### Calculated minimum direct gaps of crystals that contain oxygen

The table lists the minimum direct gaps of 9 crystals that contain oxygen, calculated with PBE in GPAW 26.7.0. Crystal structures were taken from earlier PBEsol relaxations. Mean atomic masses follow directly from the formulas and are not calculation results.

| crystal | structure | minimum direct gap (eV) | mean atomic mass (u) |
|---|---|---|---|
| K3TaNb2O9 | Cmmm | 2.03 | 41.87 |
| ZrTiSn2O6 | P4/mmm | 1.55 | 47.25 |
| Ba3TiAl2O8 | Cm | 2.37 | 45.84 |
| SrCaTi2O6 | Amm2 | 2.48 | 31.94 |
| MgZn2O3 | C2/m | 1.82 | 33.84 |
| ScBiO3 | R3m | 3.41 | 60.39 |
| Ga2SiGeO7 | Cm | 3.20 | 32.01 |
| Mg2ZrHfO6 | P4/mmm | 1.11 | 41.43 |
| CaZnO2 | P3m1 | 1.72 | 34.36 |

The largest minimum direct gap in the table belongs to ScBiO3 (3.41 eV), the smallest minimum direct gap to Mg2ZrHfO6 (1.11 eV). The values of minimum direct gap scatter without a clear dependence on mean atomic mass.